Band gaps of crystals that contain carbon

What follows is a table of band gaps for 10 crystals that contain carbon, computed with MGGAC in VASP. The crystal structures had been relaxed with r2SCAN before these calculations. Mean atomic masses are taken from the formulas rather than calculated.

```
crystal            band gap (eV)  mean atomic mass (u)
TaC (rock salt)            0.000                 96.48
TaC (WC type)              0.000                 96.48
TiWSiC (R3m)               0.000                 67.95
Ti2GaC (P6_3/mmc)          0.000                 44.37
Si7C (P-4m2)               0.257                 26.08
SiP2C (Pmn2_1)             0.257                 25.51
CaC2 (P4_2/mnm)            2.554                 21.37
Ca3MgC8 (Immm)             2.537                 20.05
SiC (P6_3mc)               2.772                 20.05
MgCN2 (R-3m)               0.912                 16.08
```

By and large, the mean atomic mass is lower for crystals whose band gap is larger. Against the tendency, CaC2 and MgCN2 stand the other way round in mean atomic mass: CaC2 has the larger band gap (2.554 eV vs. 0.912 eV), but a mean atomic mass of 21.37 u, which is higher than 16.08 u.